The band gap and effective hole mass of crystals that contain indium

With LDA in GPAW, the band gap and effective hole mass were calculated for 6 crystals that contain indium, and the table collects the results. The calculations start from structures relaxed earlier with PBE. The column of mean atomic mass is derived from the formula rather than calculated. As is usual for LDA, the calculated band gaps tend to be smaller than measured ones.

| crystal | structure | band gap (eV) | mean atomic mass (u) | hole mass (mₑ) |
|---|---|---|---|---|
| AlGa2InP4 | Cm | 1.3 | 51 | 0.203 |
| YGaIn2N4 | Cm | 0.4 | 56 | 1.192 |
| AlGaInP3 | Cc | 1.4 | 51 | 0.219 |
| Al3InAs2P2 | Pm | 1.0 | 51 | 0.195 |
| ScGa3In4N8 | Pm | 0.5 | 52 | 0.287 |
| AlGaIn2S6 | R3 | 0.5 | 52 | 0.645 |

Of the crystals listed, AlGaInP3 has the largest band gap, at 1.4 eV, and YGaIn2N4 the smallest band gap, at 0.4 eV. A higher mean atomic mass mostly goes with a smaller band gap. Among the crystals, 3 contain phosphorus. Their mean band gap is 1.2 eV, that of the others 0.5 eV.